Calculations with PBEsol+SOC in GPAW 26.7.0 supplied the work function and density of states near the Fermi level for the 10 films that contain germanium listed here. Relaxation of the crystal structures preceded these calculations and was carried out with PBE.

| crystal | crystal structure | film | work function (eV) | DOS within 0.2 eV of the Fermi level (states/eV per atom) |
|---|---|---|---|---|
| Rh3Ge2As(001) | – | 10 Å, As at the surface | 4.9 | 0.533 |
| Mo3Ge4As2(001) | – | 12 Å, As at the surface | 4.8 | 0.782 |
| Rh3SiGe2(001) | – | 10 Å, Si at the surface | 4.7 | 0.540 |
| Rh3Ge2Sb(001) | – | 10 Å, Sb at the surface | 4.7 | 0.509 |
| RhGe(001) | – | 10 Å, Ge at the surface | 4.6 | 0.559 |
| GaAuGe(111) | – | 7 Å, Ge at the surface | 4.5 | 0.482 |
| MoGe2(001) | – | 12 Å, Ge at the surface | 4.5 | 0.674 |
| Mo3Si2Ge4(001) | – | 12 Å, Si at the surface | 4.5 | 0.540 |
| MoSiGe(110) | I4mm | 9.3 Å | 4.3 | 0.554 |
| Al2Mo3Ge4(001) | – | 12 Å, Al at the surface | 3.5 | 0.769 |

No consistent connection between density of states near the Fermi level and work function can be read from these values. The highest density of states near the Fermi level in the table belongs to Mo3Ge4As2(001) (0.782 states/eV per atom), the lowest to GaAuGe(111) (0.482 states/eV per atom).